## Calculated Young's modulus, volume per atom and elastic constant C13: crystals that contain tellurium

Let me start with what is in the table: 17 crystals that contain tellurium and their Young's modulus, volume per atom and elastic constant C13, each value from a LAMMPS 22 Jul 2025 calculation with Stillinger-Weber.

```
crystal               Young's modulus (GPa)  volume per atom (Å³)  C13 (GPa)
Hg5Te4Se (R3m)                         40.5                  32.5         32
HgCdTe2 (R3m)                          45.2                  33.8         29
ZnCd2HgTe4 (P-4m2)                     48.4                  32.4         35
Cd3HgTe3Se (R3m)                       52.7                  32.3         29
ZnTe (R3m)                             53.3                  28.4         36
ZnCdTe2 (P3m1)                         53.7                  31.0         31
Zn2HgTe2Se (I-4m2)                     55.2                  28.0         48
Cd3HgTe3S (P3m1)                       55.4                  31.4         30
Hg6TeS5 (P3m1)                         56.3                  26.3         47
ZnCdHg2Te2S2 (P3m1)                    56.3                  27.8         39
Cd3HgTe2S2 (P3m1)                      60.9                  29.1         32
Cd3HgTeSe3 (P3m1)                      62.7                  29.1         31
Cd2TeS (R3m)                           66.6                  29.1         30
Cd4Hg4TeSe4S3 (R3m)                    66.7                  27.5         35
Cd2TeS (P-4m2)                         67.0                  29.1         37
Zn3Hg3TeSe2S3 (P31m)                   73.1                  24.9         47
Zn2TeS (P-4m2)                         90.2                  24.2         68
```

The 11 crystals that contain cadmium have a mean elastic constant C13 of 33 GPa, and the rest a mean of 46 GPa. There's a trend here: go to a higher elastic constant C13 and the volume per atom tends to be smaller. One exception is ZnCd2HgTe4 against Cd2TeS (R3m): ZnCd2HgTe4 has the higher elastic constant C13 (35 GPa against 30 GPa), yet its volume per atom is larger, 32.4 Å³ against 29.1 Å³.